## Crystals of space group F222: formation energy, volume per atom and maximum zone-centre phonon frequency without LO shift

Here are 9 crystals of space group F222 with their formation energy, volume per atom and maximum zone-centre phonon frequency without LO shift. These values come from PBE calculations run in the unnamed code.

| crystal | formation energy (eV/atom) | volume per atom (Å³) | max. phonon at Γ, no LO shift (cm⁻¹) |
|---|---|---|---|
| ZnCdBi4 | 0.092 | 33.7 | 127 |
| ZnCdSb4 | 0.005 | 30.6 | 164 |
| ZnCdAs4 | −0.090 | 24.1 | 245 |
| ZnCdP4 | −0.163 | 20.9 | 441 |
| TiTaSi2Ge2 | −0.397 | 15.3 | 357 |
| HfTiSi2Ge2 | −0.440 | 16.2 | 360 |
| TiNbSi2Ge2 | −0.451 | 15.4 | 360 |
| ZrTiSi2Ge2 | −0.477 | 16.4 | 371 |
| Sc2Ta2GaAs | −0.512 | 18.3 | 289 |

Of all the entries, TiTaSi2Ge2 has the smallest volume per atom (15.3 Å³), while ZnCdBi4 has the largest (33.7 Å³). There is a general tendency for the formation energy to be higher when the volume per atom is larger, but it is a tendency, not a strict rule. Compare Sc2Ta2GaAs with TiTaSi2Ge2. Although Sc2Ta2GaAs has the larger volume per atom, 18.3 Å³ against 15.3 Å³, its formation energy of −0.512 eV/atom is lower than that of TiTaSi2Ge2, −0.397 eV/atom.